### Table of density of states near the Fermi level, change in volume per atom and distance to the site's neighbours: point defects in crystals that contain boron

Here you will find 18 point defects in crystals that contain boron together with their density of states near the Fermi level, change in volume per atom and distance to the site's neighbours. Every value comes from a PBEsol calculation run in VASP.

| crystal | crystal structure | defect | DOS within 0.4 eV of the Fermi level (states/eV per atom) | change in volume (%) | mean distance to neighbours (Å) |
|---|---|---|---|---|---|
| ScCo3B2 | P6/mmm | Ta-doped, cell of 36 atoms | 0.570 | -0.62 | 2.804 |
| GaBAsP | R3m | Ge-doped, cell of 28 atoms | 0.136 | -0.76 | 2.242 |
| HfB2 | P6/mmm | Zr-doped, cell of 24 atoms | 0.098 | 0.47 | 2.508 |
| V5SiB2 | I4/mcm | O-doped, cell of 32 atoms | 0.415 | -0.70 | 2.108 |
| AlBSbN | R3m | 14.3% Zn | 0.125 | 0.43 | 2.190 |
| AlMoB | Cmcm | Sn-doped, cell of 30 atoms | 0.253 | 1.75 | 2.474 |
| LaRh2B2C | I4/mmm | Ce-doped, cell of 30 atoms | 0.470 | -0.74 | 2.633 |
| Ni2B | I4/mcm | 25% Ga | 0.709 | 10.09 | 2.283 |
| LaB6 | Pm-3m | 8.33% Al | 0.146 | 10.72 | 2.025 |
| GaBSb2 | R3m | 14.3% Sn | 0.240 | 1.80 | 2.740 |
| CrB4 | Pnnm | 6.25% S | 0.270 | 6.03 | 1.969 |
| InBSbN | P3m1 | Be-doped, cell of 36 atoms | 0.143 | 0.61 | 1.627 |
| AlFe2B2 | Cmmm | 25% C | 0.489 | -1.07 | 1.652 |
| CoNiB2 | Amm2 | 25% Au | 0.397 | 6.77 | 2.318 |
| ScTaB4 | Pmmm | Nb-doped, cell of 24 atoms | 0.177 | -0.68 | 2.446 |
| Ta3B4 | Immm | Zr-doped, cell of 35 atoms | 0.254 | 0.80 | 2.476 |
| Cr2AlB2 | Cmmm | 10% V | 0.610 | 0.88 | 2.182 |
| FeB | Cmcm | 25% Cr | 0.734 | 1.97 | 2.141 |

At the upper end of the change in volume per atom range is LaB6 with 8.33% Al, with 10.72 %. At the lower end is AlFe2B2 with 25% C, with -1.07 %. We see no clear connection between change in volume per atom and density of states near the Fermi level across these crystals.